Let's look at 8 zirconium-doped crystals. We use the unnamed code with PBEsol to calculate their distance to the site's neighbours and density of states near the Fermi level, and the table sums them up.

\begin{tabular}{lrrrr}
\hline
crystal & crystal structure & defect & mean distance to neighbours (Å) & DOS within 0.4 eV of the Fermi level (states/eV per atom) \\
\hline
Nb2C & CdI2 type & Zr-doped, cell of 27 atoms & 2.2573 & 0.54 \\
TiB2 & P6/mmm & Zr-doped, cell of 54 atoms & 2.4107 & 0.13 \\
Ni & fcc & Zr-doped, cell of 27 atoms & 2.5216 & 1.48 \\
Rh & fcc & Zr-doped, cell of 27 atoms & 2.6939 & 1.30 \\
WMoSi2Ge2 & Amm2 & Zr-doped, cell of 36 atoms & 2.7068 & 0.25 \\
TiSi2 & P6\_222 & Zr-doped, cell of 27 atoms & 2.7264 & 0.42 \\
W & bcc & Zr-doped, cell of 32 atoms & 2.7766 & 0.46 \\
Sc5Si3 & P6\_3/mcm & Zr-doped, cell of 48 atoms & 2.8204 & 0.71 \\
\hline
\end{tabular}

Of all these crystals, Zr-doped TiB2 shows the lowest density of states near the Fermi level at 0.13 states/eV per atom, while Zr-doped Ni reaches 1.48 states/eV per atom, the highest density of states near the Fermi level here. We find no clear link between distance to the site's neighbours and density of states near the Fermi level across this table. Zr-doped Rh and Zr-doped WMoSi2Ge2 have almost the same distance to the site's neighbours, 2.6939 Å and 2.7068 Å, but their density of states near the Fermi level differs clearly: 1.30 states/eV per atom against 0.25 states/eV per atom.